CP2K was used to calculate the formation energy and mean nearest-neighbour distance of 10 crystals that contain tantalum with rev-vdW-DF2, and the results were entered in the table.

| crystal | structure | formation energy (eV/atom) | mean nearest-neighbour distance (Å) |
|---|---|---|---|
| ZrTa3C2 | C2/m | -0.65 | 2.2015 |
| HfTa2C3 | I4/mmm | -0.90 | 2.2294 |
| Hf4Ta3C7 | C2/m | -1.03 | 2.2530 |
| Ti3Ta3Al2C4 | P-3m1 | -0.82 | 2.2573 |
| TiTaSi4 | F222 | -0.46 | 2.5505 |
| TaSnS4 | P-6m2 | -0.66 | 2.5620 |
| Ta2WMoSe8 | Imm2 | -0.70 | 2.5805 |
| Ta3Si2Ge4 | C222 | -0.24 | 2.6277 |
| Ta2Mo2Si7Ge | P4mm | -0.32 | 2.6413 |
| Ta3Ru | Fm-3m | -0.22 | 2.7855 |

Crystals with a larger mean nearest-neighbour distance tended to have a higher formation energy as well. An exception was Ti3Ta3Al2C4: its mean nearest-neighbour distance of 2.2573 Å was larger than the 2.2015 Å of ZrTa3C2, yet its formation energy, -0.82 eV/atom, was lower than that of ZrTa3C2, -0.65 eV/atom. Ta2WMoSe8 and TiTaSi4 likewise did not follow the tendency: with 2.5805 Å against 2.5505 Å, Ta2WMoSe8 had the larger mean nearest-neighbour distance, while its formation energy was lower, at -0.70 eV/atom against -0.46 eV/atom for TiTaSi4. Taken separately, the 4 crystals that contain carbon averaged -0.85 eV/atom in formation energy, while the others averaged -0.43 eV/atom.

Whether every one of these crystals can be made was not shown by these calculations. Some of them exist only on paper.